This table collects the calculated surface energy and mean nearest-neighbour distance of 10 films that contain beryllium. MACE serves for all calculations, which use MACE-MPA-0.

```
crystal,crystal structure,film,surface energy (J/m²),mean nearest-neighbour distance (Å)
MgBe3O4(010),Cm,5.7 Å,0.901,1.619
BeCo2Si(110),Heusler,3.8 Å,2.328,2.287
LiBeAs(100),P4/nmm,7.5 Å,0.627,2.364
Be3CdTe2S2(11-20),R3m,9.8 Å,0.200,2.266
MgBeHgS3(11-20),P3m1,7.7 Å,0.184,2.259
Be4CdSe2S3(11-20),R3m,7.2 Å,0.275,2.135
BeGeAsP(11-20),R3m,7.6 Å,0.618,2.230
CaBe2Ge2(100),P4/nmm,8.1 Å,0.795,2.474
ZnBeO2(11-20),P3m1,4.5 Å,0.780,1.668
BeAl2Ni3(010),Cmmm,6.0 Å,1.501,2.346
```

No systematic connection between surface energy and mean nearest-neighbour distance appears in these data. The table spans mean nearest-neighbour distance values between 1.619 Å, for MgBe3O4(010), and 2.474 Å, for CaBe2Ge2(100).